## Maximum gap near the Fermi level and maximum atomic spin moment across point defects in crystals that contain nitrogen

Here you will find 9 point defects in crystals that contain nitrogen, each with its maximum gap near the Fermi level and maximum atomic spin moment as calculated in GPAW at the HSE06@PBE level. The structures used here come from an earlier relaxation with PBEsol.

```
crystal	crystal structure	defect	max. gap near the Fermi level (eV)	max. spin moment of an atom (μB)
Sn3N4	P6_3/m	C-doped, cell of 28 atoms	1.358	0.24
SiGeSnN4	Pm	6.25% C	2.220	0.24
AlN	wurtzite	6.25% C	3.668	0.17
Si2N2O	Cmc2_1	Cl-doped, cell of 30 atoms	4.411	0.17
Ge3Sn3N8	R3	C-doped, cell of 28 atoms	1.794	0.24
GaAl3N4	P-42m	Ga vacancy, −3% biaxial strain in the (001) plane, cell of 31 atoms	2.391	0.22
HfSi5N8	I-4	N interstitial, cell of 29 atoms	1.948	0.14
GaAlN2	P3m1	Ga interstitial, cell of 37 atoms	1.596	0.14
SiGeN2O	P2_1	12.5% S	1.983	0.19
```

The maximum gap near the Fermi level ranges from 1.358 eV for C-doped Sn3N4 up to 4.411 eV for Cl-doped Si2N2O. Knowing the maximum atomic spin moment of a crystal in this table tells you little about its maximum gap near the Fermi level.